Crystals of space group Cmcm: density and volume per atom

Calculations with PBEsol, run in VASP, supplied the density and volume per atom of the 9 crystals of space group Cmcm collected in the table below. The mean atomic mass shown alongside follows from the formula alone and is not a calculated result.

```json
[
  {"crystal": "BaSe2", "mean atomic mass (u)": 98.42, "density (g/cm³)": 4.8, "volume per atom (Å³)": 34.02},
  {"crystal": "AgBiTeCl2", "mean atomic mass (u)": 103.07, "density (g/cm³)": 6.2, "volume per atom (Å³)": 27.77},
  {"crystal": "Hf2ZnO5", "mean atomic mass (u)": 62.79, "density (g/cm³)": 7.9, "volume per atom (Å³)": 13.19},
  {"crystal": "LiAuTe", "mean atomic mass (u)": 110.50, "density (g/cm³)": 8.1, "volume per atom (Å³)": 22.72},
  {"crystal": "CaIrO3", "mean atomic mass (u)": 56.06, "density (g/cm³)": 8.3, "volume per atom (Å³)": 11.20},
  {"crystal": "CaBi2", "mean atomic mass (u)": 152.68, "density (g/cm³)": 8.5, "volume per atom (Å³)": 29.85},
  {"crystal": "Ti2Pd3", "mean atomic mass (u)": 83.00, "density (g/cm³)": 9.2, "volume per atom (Å³)": 15.05},
  {"crystal": "NiCu2", "mean atomic mass (u)": 61.93, "density (g/cm³)": 9.4, "volume per atom (Å³)": 10.98},
  {"crystal": "Ta2AlC3", "mean atomic mass (u)": 70.82, "density (g/cm³)": 11.1, "volume per atom (Å³)": 10.56}
]
```

The largest volume per atom in the table belongs to BaSe2, at 34.02 Å³, while Ta2AlC3 sits at the other end with 10.56 Å³. There is a general trend linking the two properties. Crystals whose volume per atom is larger mostly have a mean atomic mass that is higher too. The trend does not always hold. BaSe2 has a larger volume per atom than LiAuTe (34.02 Å³ against 22.72 Å³), yet its mean atomic mass is lower: 98.42 u compared with 110.50 u.